**Exercise: outward shift of the neighbours, defect formation energy and maximum gap near the Fermi level for a set of point defects in crystals that contain oxygen**

The table below lists the outward shift of the neighbours, defect formation energy and maximum gap near the Fermi level of 11 point defects in crystals that contain oxygen, all calculated with PBE in the unnamed code.

\begin{tabular}{lrrrrr}
\hline
crystal & crystal structure & defect & mean outward shift of neighbours (Å) & defect formation energy (eV) & max. gap near the Fermi level (eV) \\
\hline
Na2TaNbO6 & R3 & Nb vacancy, cell of 39 atoms & 0.216 & 16.88 & 3.08 \\
ScAl2InO6 & R3 & Al vacancy (site 2 of 2), cell of 39 atoms & 0.191 & 11.69 & 3.32 \\
YScTa2O8 & P2 & O vacancy (next to 1 Sc, 1 Ta and 1 Y), cell of 23 atoms & -0.018 & 6.71 & 2.93 \\
Y2O3 & C2/m & O vacancy (site 3 of 5), cell of 29 atoms & 0.056 & 6.33 & 2.71 \\
TiO2 & Fd-3m & O vacancy, cell of 23 atoms & -0.103 & 6.03 & 2.66 \\
TiSi2O6 & C2 & O vacancy (site 3 of 3), cell of 35 atoms & -0.284 & 5.47 & 2.65 \\
Si3SnO8 & Immm & Sn-on-Si antisite (4-fold site), cell of 36 atoms & 0.217 & 3.83 & 3.14 \\
FeSbO4 & I-4m2 & O vacancy (next to 2 Fe and 1 Sb), cell of 35 atoms & 0.084 & 2.60 & 0.55 \\
NaLiAg2O2 & C2/c & Na-on-Li antisite, cell of 24 atoms & 0.207 & 0.69 & 1.08 \\
ZrHf3O8 & I-42m & Hf-on-Zr antisite, cell of 48 atoms & -0.007 & -0.07 & 4.49 \\
La2Lu2Y2O9 & P3m1 & Lu-on-La antisite (site 2 of 2), cell of 45 atoms & -0.124 & -0.37 & 3.78 \\
\hline
\end{tabular}

Looking down the maximum gap near the Fermi level column, the values run from 0.55 eV for the O vacancy in FeSbO4 up to 4.49 eV for the Hf-on-Zr antisite in ZrHf3O8. No clear tendency links the defect formation energies to the maximum gaps near the Fermi level of these crystals.

Each defect is neutral, and its energy is given for atoms exchanged with the pure elements.